# Calculated change in volume per atom and distance to the site's neighbours of point defects in crystals that contain oxygen

For 10 point defects in crystals that contain oxygen, the table gives change in volume per atom and distance to the site's neighbours as calculated with MACE-MPA-0 in MACE.

<table>
<tr><th>crystal</th><th>crystal structure</th><th>defect</th><th>change in volume (%)</th><th>mean distance to neighbours (Å)</th></tr>
<tr><td>K2TaNbO6</td><td>Fm-3m</td><td>Ru-doped, cell of 40 atoms</td><td>−0.5</td><td>1.9960</td></tr>
<tr><td>BaZnSO</td><td>Cmcm</td><td>12.5% In</td><td>1.8</td><td>2.1028</td></tr>
<tr><td>LiNbO3</td><td>R3c</td><td>Ca-doped, cell of 40 atoms</td><td>2.4</td><td>2.3370</td></tr>
<tr><td>MgZn4Cd3O8</td><td>Cm</td><td>12.5% Cu</td><td>−0.2</td><td>2.0402</td></tr>
<tr><td>ZrHfO4</td><td>I-4m2</td><td>12.5% F</td><td>1.2</td><td>2.2388</td></tr>
<tr><td>Mg3ZnO4</td><td>Cmmm</td><td>Au-doped, cell of 32 atoms</td><td>2.9</td><td>2.3391</td></tr>
<tr><td>NaTlO2</td><td>R-3m</td><td>Cl-doped, cell of 28 atoms</td><td>4.5</td><td>2.7004</td></tr>
<tr><td>MgAlInO4</td><td>Imma</td><td>Ge-doped, cell of 28 atoms</td><td>−3.4</td><td>1.9577</td></tr>
<tr><td>Hf2SiGeO8</td><td>I-4</td><td>In-doped, cell of 24 atoms</td><td>2.6</td><td>2.3134</td></tr>
<tr><td>SrHfO3</td><td>cubic perovskite</td><td>Ti-doped, cell of 40 atoms</td><td>−1.7</td><td>2.0013</td></tr>
</table>

Distance to the site's neighbours and change in volume per atom tend to rise together, with a larger distance to the site's neighbours mostly paired with a larger change in volume per atom. Ca-doped LiNbO3 and In-doped Hf2SiGeO8 run against this: Ca-doped LiNbO3 has the larger distance to the site's neighbours (2.3370 Å against 2.3134 Å), yet its change in volume per atom is smaller (2.4 % against 2.6 %). The largest distance to the site's neighbours in the table belongs to Cl-doped NaTlO2, 2.7004 Å, the smallest to Ge-doped MgAlInO4, 1.9577 Å.